In this experiment 8 crystals that contain tin were calculated with WC in GPAW, and their mean nearest-neighbour distance and density are set out below. Only the mean atomic mass is not a computed value. It is given by the formula of each crystal.

\begin{tabular}{lrrrr}
\hline
crystal & structure & mean atomic mass (u) & mean nearest-neighbour distance (Å) & density (g/cm³) \\
\hline
Hg2SnS3 & P-3m1 & 102.7 & 2.7598 & 8.0 \\
SnSe & CsCl type & 98.8 & 3.1220 & 7.0 \\
Ba2ZrSnO6 & Fm-3m & 58.1 & 2.2433 & 6.7 \\
HfSnS4 & Imma & 70.9 & 2.5446 & 5.1 \\
Sr3SnO & Pm-3m & 79.5 & 2.7625 & 5.0 \\
AlSn & P6\_3/mmc & 72.8 & 2.6639 & 4.3 \\
Si7Sn & P-4m2 & 39.4 & 2.3911 & 3.0 \\
K2SnCl6 & Fm-3m & 45.5 & 2.6841 & 2.7 \\
\hline
\end{tabular}

Hg2SnS3 shows the highest density in the table (8.0 g/cm³), K2SnCl6 the lowest (2.7 g/cm³). The density and the mean atomic mass broadly go together: crystals whose density is higher mostly have a higher mean atomic mass. A departure from this is found for Ba2ZrSnO6 and Sr3SnO. Although the density of Ba2ZrSnO6 is higher (6.7 g/cm³ versus 5.0 g/cm³), its mean atomic mass is lower (58.1 u versus 79.5 u). Although its atoms are heavier, Sr3SnO is the less dense of the two because they take up more room, with a volume per atom of 26.57 Å³ against 14.29 Å³ for Ba2ZrSnO6.